**Minimum optical phonon frequency, elastic constant C13 and elastic constant C12 of crystals of space group P3m1: calculated values**

For 9 crystals of space group P3m1, the minimum optical phonon frequency, elastic constant C13 and elastic constant C12 given here were obtained from calculations with SevenNet-0, performed in SevenNet.

```json
[
  {"crystal": "Li6GaIn5", "min. optical phonon at Γ (cm⁻¹)": 19, "C13 (GPa)": 25.0, "C12 (GPa)": 30.1},
  {"crystal": "AlGaSbAs", "min. optical phonon at Γ (cm⁻¹)": 63, "C13 (GPa)": 33.5, "C12 (GPa)": 38.4},
  {"crystal": "Al6SbN5", "min. optical phonon at Γ (cm⁻¹)": 20, "C13 (GPa)": 55.6, "C12 (GPa)": 114.5},
  {"crystal": "SrCeO3", "min. optical phonon at Γ (cm⁻¹)": 101, "C13 (GPa)": 56.8, "C12 (GPa)": 148.1},
  {"crystal": "InNiAg", "min. optical phonon at Γ (cm⁻¹)": 53, "C13 (GPa)": 76.5, "C12 (GPa)": 97.7},
  {"crystal": "AuBS2", "min. optical phonon at Γ (cm⁻¹)": 48, "C13 (GPa)": 101.9, "C12 (GPa)": 126.7},
  {"crystal": "InCoNi", "min. optical phonon at Γ (cm⁻¹)": 69, "C13 (GPa)": 110.9, "C12 (GPa)": 136.7},
  {"crystal": "ScAl2GaN4", "min. optical phonon at Γ (cm⁻¹)": 61, "C13 (GPa)": 113.4, "C12 (GPa)": 123.9},
  {"crystal": "Al4GaBN6", "min. optical phonon at Γ (cm⁻¹)": 80, "C13 (GPa)": 114.9, "C12 (GPa)": 333.4}
]
```

The values of the minimum optical phonon frequency span the interval between 19 cm⁻¹, found for Li6GaIn5, and 101 cm⁻¹, found for SrCeO3. In general, the minimum optical phonon frequency tends to be higher where the elastic constant C12 is higher. One deviation concerns AuBS2 and AlGaSbAs. The elastic constant C12 is higher for AuBS2, at 126.7 GPa against 38.4 GPa, but the minimum optical phonon frequency of AuBS2, 48 cm⁻¹, is lower than that of AlGaSbAs, 63 cm⁻¹.